# Shear modulus, minimum optical phonon frequency, bulk modulus and volume per atom for crystals of space group C2/m that contain oxygen

The table below lists the shear modulus, minimum optical phonon frequency, bulk modulus and volume per atom of 14 crystals of space group C2/m that contain oxygen, all calculated with MACE-MPA-0 in MACE.

```
crystal,shear modulus (GPa),min. optical phonon at Γ (cm⁻¹),bulk modulus (GPa),volume per atom (Å³)
Lu4HfSe4O4,41,57.96,78.05,18.82
ThHf2O6,60,83.00,133.81,14.92
Cd2Sn3O8,35,88.00,104.90,14.19
In4GeO8,41,-49.43,76.43,14.14
In4SiO8,40,-286.39,96.64,13.64
ZrHfSn2O8,89,89.33,185.31,12.87
Cr2AuRuO4,58,82.20,163.93,12.32
TiZnO3,41,90.87,110.45,12.03
Sc2Ga2SiO8,72,-59.41,147.53,11.88
HfNbRu2O8,65,38.08,200.06,11.83
TaNbV2O8,71,-65.79,177.56,11.60
Zr3Hf2O10,90,81.49,236.61,11.22
HfV3O8,92,-126.92,211.01,10.97
HfTi2SiO8,117,-162.94,215.37,10.39
```

Crystals with a higher bulk modulus mostly have a smaller volume per atom. Not every pair follows this. Although ThHf2O6 has a higher bulk modulus than In4SiO8 (133.81 GPa against 96.64 GPa), its volume per atom is larger (14.92 Å³ against 13.64 Å³).

We see the same departure from the trend for ZrHfSn2O8 and Sc2Ga2SiO8. Although ZrHfSn2O8 has a higher bulk modulus than Sc2Ga2SiO8 (185.31 GPa versus 147.53 GPa), its volume per atom (12.87 Å³) is larger than that of Sc2Ga2SiO8 (11.88 Å³). The volume per atom ranges from 10.39 Å³ for HfTi2SiO8 up to 18.82 Å³ for Lu4HfSe4O4.

When you meet a negative number among the phonon frequencies in the table, read it as an imaginary frequency. The structure in this form is then not stable.